**Table of volume per atom and formation energy for crystals of space group P2/m**

Ran 7 crystals of space group P2/m in VASP with PBE. The table lists the resulting volume per atom and formation energy. Mean atomic mass is not a calculated result. It follows from the formula. Volumes from PBE tend to be slightly larger than measured ones. So densities come out slightly too low.

```
crystal     volume per atom (Å³)  mean atomic mass (u)  formation energy (eV/atom)
Al5In                       18.4                  41.6                       0.097
Li7Er2V3                    19.8                  44.7                       0.401
TaAsP                       17.2                  95.6                      -0.553
Al3Pt                       16.8                  69.0                      -0.384
ZnHgPb6Te8                  34.8                 158.1                      -0.319
TiMo2N3                     10.0                  47.0                      -0.642
TaW2MoSi8                   13.9                  72.4                      -0.387
```

Trend: larger volume per atom, higher formation energy. It holds for most rows, not all. TaAsP and Al3Pt go against this. Volume per atom: 17.2 Å³ for TaAsP, 16.8 Å³ for Al3Pt. Formation energy: -0.553 eV/atom for TaAsP, -0.384 eV/atom for Al3Pt. So TaAsP has the larger volume per atom but the lower formation energy. Formation energy runs from -0.642 eV/atom for TiMo2N3 up to 0.401 eV/atom for Li7Er2V3.